For 6 crystals that contain tantalum, the table shows the elastic constant C11, electron mean free path at 300 K, basal-plane phonon-limited resistivity at 300 K and density. These were obtained from r2SCAN calculations in the unnamed plane-wave code.

| crystal | structure | C11 (GPa) | electron mean free path at 300 K (nm) | basal-plane phonon-limited resistivity at 300 K (μΩ cm) | density (g/cm³) |
|---|---|---|---|---|---|
| TaAlNiCu | P4mm | 224 | 5.6 | 17.4 | 10.30 |
| TaSi2 | P6_422 | 384 | 8.3 | 38.0 | 9.11 |
| TaMoN | R3m | 386 | 2.3 | 50.9 | 12.73 |
| TaVN | P3m1 | 480 | 5.6 | 19.8 | 11.37 |
| TaWC | P3m1 | 539 | 9.6 | 13.2 | 15.94 |
| Ta2VN3 | P-62m | 556 | 16.1 | 20.1 | 11.65 |

The density and the elastic constant C11 tend to rise together. Where the density is higher, the elastic constant C11 is mostly higher too. TaAlNiCu and TaSi2 go against this tendency. The density of TaAlNiCu is higher, 10.30 g/cm³ against 9.11 g/cm³. Yet its elastic constant C11 is lower, 224 GPa against 384 GPa. The elastic constant C11 is highest for Ta2VN3, with 556 GPa. It is lowest for TaAlNiCu, with 224 GPa.